Below are 11 crystals of two elements with their band gaps. The values come from calculations with r2SCAN0, run in the unnamed code. The structures were relaxed with PBEsol before these calculations. The mean atomic mass needs no calculation. The formula alone fixes it.

```
crystal            mean atomic mass (u)  band gap (eV)
Lu2O3 (R-3c)                       79.6           6.97
HfO2 (P4_2/nmc)                    70.2           7.46
In2O3 (R-3c)                       55.5           3.80
Y2O3 (R-3c)                        45.2           7.14
ZrO2 (Pca2_1)                      41.1           6.69
Ga2O3 (R-3c)                       37.5           5.71
AlP (zinc blende)                  29.0           3.17
TiO2 (Pbcn)                        26.6           5.27
TiO2 (I4_1/amd)                    26.6           4.71
TiO2 (P4_2/nmc)                    26.6           5.06
Al2O3 (R-3c)                       20.4           9.33
```

At 9.33 eV, the band gap of Al2O3 is the largest here. The band gap of AlP, 3.17 eV, is the smallest. Knowing the band gap of a crystal here says little about its mean atomic mass. Going down the group in Al2O3 9.33 eV, Ga2O3 5.71 eV, In2O3 3.80 eV, the band gap falls at each step.